### Density, mean nearest-neighbour distance and band gap computed for a set of crystals that contain boron

Calculations with revPBE+D3(BJ) in Quantum ESPRESSO gave the density, mean nearest-neighbour distance and band gap of the 6 crystals that contain boron listed here.

| crystal | structure | density (g/cm³) | mean nearest-neighbour distance (Å) | band gap (eV) |
|---|---|---|---|---|
| InBPN | P3m1 | 5.2 | 1.8082 | 0.0 |
| GaB3P4 | P-43m | 3.6 | 2.0231 | 0.3 |
| B4PN3 | P-43m | 3.4 | 1.6495 | 1.8 |
| BAsPN | P3m1 | 4.1 | 1.7658 | 0.0 |
| AlBSbN | P-6m2 | 4.3 | 1.9984 | 0.0 |
| AlBAsN | P-6m2 | 3.7 | 1.8742 | 0.4 |

As a tendency, the density was lower for crystals with a larger band gap. AlBAsN was an exception when compared with GaB3P4. Its band gap was larger, 0.4 eV against 0.3 eV, and yet its density was higher, 3.7 g/cm³ against 3.6 g/cm³.

Measured band gaps are usually larger than those calculated with revPBE+D3(BJ). Whether each of these crystals can actually be made was not shown by the calculations. Some of them exist only on paper.